Density and lattice parameter a: results for crystals of space group F-43m that contain sulfur

We ran SevenNet-0 calculations in SevenNet 0.13.0 for 11 crystals of space group F-43m that contain sulfur. The table shows the resulting density and lattice parameter a. Unlike the other columns, the mean atomic mass follows directly from the formula.

| crystal | density (g/cm³) | a (Å) | mean atomic mass (u) |
|---|---|---|---|
| CaSO4 | 1.461 | 8.522 | 23 |
| CuSO4 | 2.213 | 7.824 | 27 |
| ZnSO4 | 2.218 | 7.849 | 27 |
| Cr4AlCuS8 | 3.728 | 9.963 | 40 |
| V4GaS8 | 3.811 | 9.739 | 41 |
| MnCr4FeS8 | 3.812 | 10.008 | 41 |
| K2ZrZnS4 | 1.956 | 10.723 | 45 |
| In5AgS8 | 4.690 | 10.994 | 67 |
| NbTeS | 5.624 | 10.606 | 84 |
| TaTeS | 7.599 | 10.599 | 114 |
| ReTeS | 8.393 | 10.307 | 115 |

The largest lattice parameter a is found for In5AgS8 (10.994 Å), the smallest lattice parameter a for CuSO4 (7.824 Å). Where the lattice parameter a is larger, the mean atomic mass is usually higher too. K2ZrZnS4 and ReTeS break the trend. With 10.723 Å, the lattice parameter a of K2ZrZnS4 is larger than the 10.307 Å of ReTeS. The mean atomic mass of K2ZrZnS4 is lower, though: 45 u against 115 u. Crystals that contain oxygen (3 of them) average 8.065 Å in lattice parameter a, the rest 10.367 Å.